For 12 crystals that contain chlorine, the following table gives the density and volume per atom as calculated with PET-OMat-S in UPET. We take the mean atomic mass directly from the formula rather than from the calculations.

| crystal | structure | mean atomic mass (u) | density (g/cm³) | volume per atom (Å³) |
|---|---|---|---|---|
| Cs2AgSbCl6 | Fm-3m | 70.81 | 3.691 | 31.9 |
| K3ScCl6 | Fm-3m | 37.50 | 1.915 | 32.5 |
| K4Na2MnCl8 | I4/mmm | 36.06 | 1.963 | 30.5 |
| K2BrCl | P4/mmm | 48.39 | 2.277 | 35.3 |
| Na2SnCl6 | Fm-3m | 41.93 | 2.511 | 27.7 |
| TiCl2 | fluorite | 39.59 | 3.214 | 20.5 |
| Li2HCl | R-3m | 12.58 | 1.587 | 13.2 |
| Cs3KTa2Cl12 | P-4m2 | 68.06 | 3.501 | 32.3 |
| CsCuCl3 | cubic perovskite | 60.56 | 4.076 | 24.7 |
| Cs2BrCl | C2/m | 95.29 | 3.338 | 47.4 |
| CsPbCl3 | I4/mcm | 89.29 | 4.038 | 36.7 |
| Li2BrCl | Amm2 | 32.31 | 2.598 | 20.7 |

Cs2BrCl has the largest volume per atom in the table, 47.4 Å³, and Li2HCl has the smallest, 13.2 Å³. In most cases, a crystal with a larger volume per atom also has a higher mean atomic mass. An exception is K3ScCl6: its volume per atom of 32.5 Å³ is larger than that of CsCuCl3 (24.7 Å³), while its mean atomic mass of 37.50 u is lower than that of CsCuCl3 (60.56 u).